The table below lists the calculated electron affinity and minimum direct gap of 9 films with (010) faces, obtained with HSE06@PBE in GPAW 26.7.0. We used crystal structures relaxed earlier with PBE.

| crystal | crystal structure | film | electron affinity (eV) | minimum direct gap (eV) |
|---|---|---|---|---|
| GeSnO4(010) | P2_12_12 | 5.1 Å | 6.521 | 2.2 |
| HfSn3O8(010) | Cmmm | 10.3 Å | 5.718 | 2.8 |
| LiSbSe2(010) | Cm | 8.6 Å | 4.404 | 0.8 |
| Al2InSbP2(010) | – | 12 Å, Sb at the surface | 3.912 | 1.4 |
| Ca2PbO4(010) | Pbam | 19.8 Å | 3.502 | 2.9 |
| ZnSiN2(010) | Pna2_1 | 15.8 Å | 3.172 | 4.2 |
| PbCO3(010) | Pnma | 5.2 Å | 2.477 | 5.5 |
| MgBe3O4(010) | Cm | 5.7 Å | 1.686 | 5.7 |
| HfO2(010) | P2_1/c | 10.4 Å | 1.575 | 3.3 |

Among these crystals, MgBe3O4(010) has the largest minimum direct gap at 5.7 eV, while LiSbSe2(010) has the smallest at 0.8 eV. Looking down the table, the crystals with a larger minimum direct gap mostly show a smaller electron affinity. Still, there are departures from the trend, such as GeSnO4(010) and LiSbSe2(010). Here GeSnO4(010) has the larger minimum direct gap, at 2.2 eV against 0.8 eV, while its electron affinity is larger, at 6.521 eV against 4.404 eV. A similar case is HfSn3O8(010) compared with Al2InSbP2(010). Although the minimum direct gap of HfSn3O8(010) is larger (2.8 eV versus 1.4 eV), its electron affinity is larger, at 5.718 eV compared with 3.912 eV. The 6 crystals that contain oxygen have a mean minimum direct gap of 3.7 eV, compared with 2.1 eV for the rest.